The following 15 point defects in crystals that contain gallium are shown with defect formation energy and density of states near the Fermi level. The calculations used r2SCAN and were run in GPAW.

| crystal | crystal structure | defect | defect formation energy (eV) | DOS within 0.4 eV of the Fermi level (states/eV per atom) |
|---|---|---|---|---|
| Nb3Ga2 | P4/mbm | Ga vacancy, cell of 29 atoms | 3.559 | 0.5 |
| Li2Ga | Cmcm | Ga-on-Li antisite (8-fold site), cell of 36 atoms | -0.218 | 0.2 |
| Ti3Be2Ga | P-3m1 | Be-on-Ti antisite (next to 6 Be, 2 Ga and 6 Ti), cell of 36 atoms | 0.572 | 0.6 |
| Hf5Ga3 | P6_3/mcm | Ga interstitial, cell of 33 atoms | 0.345 | 0.7 |
| YGa2 | P6/mmm | Ga vacancy, cell of 23 atoms | 1.864 | 0.5 |
| Zr2Ga | I4/mcm | Zr-on-Ga antisite, cell of 24 atoms | 0.677 | 0.8 |
| ScTaGa2Pt2 | Pmc2_1 | Ga-on-Sc antisite, cell of 24 atoms | 2.753 | 0.6 |
| Ta4GaSe8 | F-43m | Ga-on-Se antisite (3-fold site), cell of 26 atoms | 2.915 | 0.3 |
| Nb6AlGa | Pm-3 | Nb-on-Ga antisite, cell of 32 atoms | 0.444 | 1.1 |
| GaIn2Te3 | Immm | Te vacancy (site 1 of 2), cell of 29 atoms | 1.812 | 0.4 |
| Nb3Ga | Pm-3n | Ga vacancy, cell of 31 atoms | 2.979 | 1.1 |
| GaCuS2 | R-3m | Ga vacancy, cell of 27 atoms | 1.521 | 0.4 |
| GaInTe2 | R-3m | Ga-on-Te antisite, cell of 28 atoms | 0.838 | 0.3 |
| Ti2Ga2PtRh | P-6m2 | Ga-on-Ti antisite, cell of 36 atoms | 1.438 | 0.6 |
| GaB2As3 | P3m1 | B-on-As antisite (site 5 of 6), cell of 36 atoms | 2.200 | 0.1 |

No clear link between density of states near the Fermi level and defect formation energy appears in these data. The 3 crystals that contain niobium have a mean density of states near the Fermi level of 0.9 states/eV per atom. The rest average 0.5 states/eV per atom.

Each defect is neutral. Its energy assumes atoms are exchanged with the pure elements.